# Calculated band gaps for crystals that contain oxygen

For 12 crystals that contain oxygen, r2SCAN+D3(BJ) calculations in the unnamed plane-wave code yield the band gaps shown in the table. The crystal structures come from an earlier relaxation with r2SCAN. The mean atomic mass column reflects the formula of each crystal, not a computed value.

| crystal | structure | mean atomic mass (u) | band gap (eV) |
|---|---|---|---|
| V2WO6 | P4_2/mnm | 42.4 | 0.0 |
| Ba2GaOsO6 | Fm-3m | 63.1 | 0.8 |
| BaVO3 | cubic perovskite | 47.3 | 0.0 |
| CdSnO3 | R-3 | 55.8 | 1.8 |
| TiNbV2O8 | Cmmm | 30.9 | 0.0 |
| Ge3SnO8 | C2 | 38.7 | 3.5 |
| Ti4CO | I4_1md | 36.6 | 0.0 |
| ZrHfGe2O8 | C2/m | 45.2 | 2.6 |
| HfTi2GeO8 | Pmm2 | 39.6 | 3.0 |
| ZrTiO4 | C2/m | 33.8 | 3.8 |
| Ca2GaOsO6 | Fm-3m | 43.6 | 0.7 |
| SrVO3 | cubic perovskite | 37.3 | 0.0 |

The mean atomic mass gives no useful indication of the band gap here. The 3 crystals that contain germanium have a mean band gap of 3.0 eV, the others 0.8 eV.